# Computed density and band gap in crystals of space group Pnma that contain sulfur

For 9 crystals of space group Pnma that contain sulfur, the density and band gap were calculated with PBEsol, using GPAW 26.7.0. The values are collected below. The mean atomic mass is not a calculated result. It follows directly from the formula.

| crystal | density (g/cm³) | band gap (eV) | mean atomic mass (u) |
|---|---|---|---|
| Li2S | 1.78 | 3.74 | 15.31 |
| MnS2 | 4.22 | 0.00 | 39.69 |
| LaScS3 | 4.23 | 1.58 | 56.01 |
| GeS | 4.44 | 0.74 | 52.34 |
| CuAsS | 4.96 | 0.00 | 56.84 |
| HfSnS3 | 5.71 | 0.81 | 78.68 |
| LaLuS3 | 5.80 | 2.08 | 82.01 |
| TaCuS3 | 5.93 | 0.33 | 68.14 |
| CdBiS2Cl | 6.04 | 1.89 | 84.19 |

Sorting by density roughly sorts by mean atomic mass as well, in the same direction. GeS and LaScS3 go the other way. Although the density of GeS is higher (4.44 g/cm³ versus 4.23 g/cm³), its mean atomic mass of 52.34 u is lower than the 56.01 u found for LaScS3. Volume per atom: 21.97 Å³ for LaScS3, 19.57 Å³ for GeS. This explains why LaScS3 is the less dense of the two although its atoms are heavier. Density is mass over volume, and here the volume wins. Of the crystals in the table, CdBiS2Cl has the highest density, 6.04 g/cm³, and Li2S the lowest, 1.78 g/cm³.

PBEsol usually gives band gaps that are smaller than those measured.